Maximum zone-centre phonon frequency without LO shift, isotopically pure lattice thermal conductivity at 300 K, band gap and density in a set of crystals of space group Pmn2_1

The table lists 14 crystals of space group Pmn2_1. For each, it gives the maximum zone-centre phonon frequency without LO shift, isotopically pure lattice thermal conductivity at 300 K, band gap and density. All values were calculated with r2SCAN in the unnamed code.

```
crystal  max. phonon at Γ, no LO shift (cm⁻¹)  lattice thermal conductivity at 300 K, single isotopes (W/(m K))  band gap (eV)  density (g/cm³)
B2PN                                    990.0                                                             50.57            0.6            3.193
InAlN2                                  736.7                                                             66.34            1.5            5.533
GaAlN2                                  733.6                                                            146.70            3.5            4.756
Al2PN                                   636.1                                                             35.56            0.7            2.802
ZnCdO2                                  542.5                                                              9.85            0.5            6.344
ZnBeSe2                                 534.6                                                             19.12            2.9            4.867
Al2SbAs                                 367.6                                                             41.89            1.2            4.003
CdZnS2                                  322.4                                                              9.97            2.0            4.505
GaAlSb2                                 317.7                                                             36.96            0.8            4.845
InAlSb2                                 306.0                                                             13.30            0.8            4.977
Ga2SbAs                                 257.2                                                             21.45            0.3            5.438
ZnCdSe2                                 211.6                                                              5.35            1.3            5.440
In2SbAs                                 211.5                                                             11.44            0.0            5.575
ZnCdTe2                                 173.5                                                              4.86            1.4            5.658
```

- Among these crystals, B2PN has the highest maximum zone-centre phonon frequency without LO shift. ZnCdTe2 has the lowest one.
- A higher isotopically pure lattice thermal conductivity at 300 K mostly goes with a higher maximum zone-centre phonon frequency without LO shift. The link is not strict.
- Not every pair fits. Ga2SbAs has the higher isotopically pure lattice thermal conductivity at 300 K, 21.45 W/(m K) compared with 9.85 W/(m K) for ZnCdO2. Its maximum zone-centre phonon frequency without LO shift, 257.2 cm⁻¹, is lower than the 542.5 cm⁻¹ of ZnCdO2.